Take 11 crystals that contain sodium. Their band gaps were worked out with G0W0@PBE in VASP, and that is what the table shows. The starting point is a set of structures relaxed with PBE, a different method from the one behind these results. The mean atomic mass is just the formula worked out, not something the calculations produce.

```
crystal                    mean atomic mass (u)  band gap (eV)
Na4Au2SbAs (Amm2)                         85.32          0.549
NaBiSeS (R3m)                             85.75          1.899
Na2Se (P6_3/mmc)                          41.65          2.267
NaTaO3 (cubic perovskite)                 50.39          3.450
Na2NbSbO6 (Fm-3m)                         35.66          4.134
NaLiO (half-Heusler)                      15.31          4.893
NaCl (CsCl type)                          29.22          6.571
NaBr (rock salt)                          51.45          6.685
NaCl (NiAs type)                          29.22          7.152
NaCl (rock salt)                          29.22          7.853
NaClO4 (Cmcm)                             20.41          9.184
```

On the whole, the larger the band gap, the lower the mean atomic mass, as a rule rather than without fail. The tendency does not hold for every pair. NaBr has the larger band gap (6.685 eV against 4.134 eV for Na2NbSbO6), yet its mean atomic mass of 51.45 u is higher than that of Na2NbSbO6, at 35.66 u. If you run down the column, NaClO4 has the largest band gap at 9.184 eV, and Na4Au2SbAs has the smallest at 0.549 eV. Keep in mind that the calculations say nothing about whether each crystal can be made, and some of these exist only on paper.